**Transverse speed of sound, density and bulk modulus of crystals that contain oxygen**

I calculated the transverse speed of sound, density and bulk modulus of 8 crystals that contain oxygen with MACE-MPA-0, using MACE, and collect the results in the table below.

```json
[
  {"crystal": "YBO3", "structure": "cubic perovskite", "transverse speed of sound (km/s)": 5.1, "density (g/cm³)": 5.7, "bulk modulus (GPa)": 235.3},
  {"crystal": "CrGaO3", "structure": "R3c", "transverse speed of sound (km/s)": 3.9, "density (g/cm³)": 5.6, "bulk modulus (GPa)": 205.0},
  {"crystal": "ScNbO4", "structure": "Cmmm", "transverse speed of sound (km/s)": 4.2, "density (g/cm³)": 4.5, "bulk modulus (GPa)": 173.2},
  {"crystal": "LuScO3", "structure": "R3m", "transverse speed of sound (km/s)": 3.0, "density (g/cm³)": 6.7, "bulk modulus (GPa)": 153.2},
  {"crystal": "Mg2ZnCdO4", "structure": "R-3m", "transverse speed of sound (km/s)": 3.5, "density (g/cm³)": 5.6, "bulk modulus (GPa)": 145.9},
  {"crystal": "KSn2BiO6", "structure": "C2/m", "transverse speed of sound (km/s)": 2.3, "density (g/cm³)": 5.2, "bulk modulus (GPa)": 76.4},
  {"crystal": "Cd2SeSO8", "structure": "C2/m", "transverse speed of sound (km/s)": 2.3, "density (g/cm³)": 4.4, "bulk modulus (GPa)": 50.8},
  {"crystal": "K4ZnCd3O6", "structure": "P1", "transverse speed of sound (km/s)": 2.1, "density (g/cm³)": 4.2, "bulk modulus (GPa)": 49.1}
]
```

The bulk modulus and the density broadly go together in this table. A higher bulk modulus usually comes with a higher density. The trend breaks down for CrGaO3 relative to LuScO3. Its bulk modulus is higher, at 205.0 GPa against 153.2 GPa, but its density is lower, at 5.6 g/cm³ against 6.7 g/cm³. Splitting the table, the 3 crystals that contain cadmium average 4.7 g/cm³ in density, while the others average 5.5 g/cm³.